**Calculated electron–phonon coupling constant and electron mean free path at 300 K of crystals that contain nitrogen**

The table lists 7 crystals that contain nitrogen with their electron–phonon coupling constant and electron mean free path at 300 K. We calculate all values with r2SCAN in the unnamed code.

<table>
<tr><th>crystal</th><th>structure</th><th>electron–phonon coupling λ</th><th>electron mean free path at 300 K (nm)</th></tr>
<tr><td>HfTi3N4</td><td>Pmmm</td><td>0.777</td><td>3.42</td></tr>
<tr><td>ZrNb3N4</td><td>Pmm2</td><td>0.428</td><td>5.03</td></tr>
<tr><td>NbW2CN2</td><td>Amm2</td><td>0.579</td><td>5.36</td></tr>
<tr><td>Ti3C2N</td><td>I4/mmm</td><td>0.406</td><td>8.87</td></tr>
<tr><td>Zr2CN</td><td>Pnnm</td><td>0.613</td><td>4.37</td></tr>
<tr><td>HfN</td><td>NiAs type</td><td>0.428</td><td>8.40</td></tr>
<tr><td>ZrHf3N4</td><td>Pmmm</td><td>0.909</td><td>4.35</td></tr>
</table>

Crystals with a longer electron mean free path at 300 K mostly have a smaller electron–phonon coupling constant. ZrNb3N4 has an electron mean free path at 300 K of 5.03 nm and an electron–phonon coupling constant of 0.428. NbW2CN2 has a longer electron mean free path at 300 K, 5.36 nm. Its electron–phonon coupling constant, 0.579, is nonetheless larger. This pair goes against the trend. The electron–phonon coupling constant of ZrHf3N4 is 0.909. This is the largest value here. The smallest value belongs to Ti3C2N, at 0.406. The 3 crystals that contain hafnium have a mean electron–phonon coupling constant of 0.705. The others have a mean of 0.506.